Calculated values of the densities of states near the Fermi level are given below for 8 crystals that contain nickel. They were obtained with HISS, using the unnamed code. Relaxation of the crystal structures had been carried out with PBEsol before the present calculations were made. No calculation enters the mean atomic mass, which is fixed by the formula of each crystal.

| crystal | structure | DOS within 0.2 eV of the Fermi level (states/eV per atom) | mean atomic mass (u) |
|---|---|---|---|
| MnNiSi | P6_3/mmc | 0.20 | 47.2 |
| MnNiGe | P6_3/mmc | 0.22 | 62.1 |
| MnNiSn | P6_3/mmc | 0.22 | 77.4 |
| MnGaNi | P6_3/mmc | 0.24 | 61.1 |
| MnNi3 | Cu3Au type | 0.22 | 57.8 |
| SrNiWAs2 | I-4m2 | 0.55 | 96.0 |
| CoNi8 | I4/mmm | 0.20 | 58.7 |
| SrTaNiAs2 | I-4m2 | 0.50 | 95.4 |

As a rule, though not without exceptions, the crystals with the higher mean atomic masses are also those with the higher densities of states near the Fermi level. An exception is provided by MnNiSn and MnGaNi. The mean atomic mass is higher for MnNiSn, at 77.4 u compared with 61.1 u, yet the density of states near the Fermi level of MnNiSn is lower, at 0.22 states/eV per atom compared with 0.24 states/eV per atom. The 5 crystals that contain manganese have a mean density of states near the Fermi level of 0.22 states/eV per atom, while the mean for the remaining crystals is 0.42 states/eV per atom.